Effective electron masses of crystals that contain fluorine

Calculated values (GLLB-SC, GPAW 26.7.0) of the effective electron masses are listed for 7 crystals that contain fluorine. Structural relaxation was done separately, with r2SCAN. Mean atomic mass: taken from the formula, not from the calculations.

```
crystal,structure,mean atomic mass (u),electron mass (mₑ)
BaIF,P4/nmm,94.4,0.466
KCdCO3F,P-6m2,32.9,0.491
PbClF,P4/nmm,87.2,0.491
CsPbF3,cubic perovskite,79.4,0.504
CaHgF4,P4/mmm,52.8,0.666
ZnF2,P6_222,34.5,0.684
LiF,rock salt,13.0,0.909
```

The mean atomic mass tends to be lower where the effective electron mass is larger. This does not hold for CaHgF4 and KCdCO3F. The effective electron mass of CaHgF4, 0.666 mₑ, exceeds the 0.491 mₑ of KCdCO3F, but the mean atomic mass of CaHgF4 is higher: 52.8 u against 32.9 u. Of all entries, LiF has the largest effective electron mass and BaIF the smallest: 0.909 mₑ and 0.466 mₑ.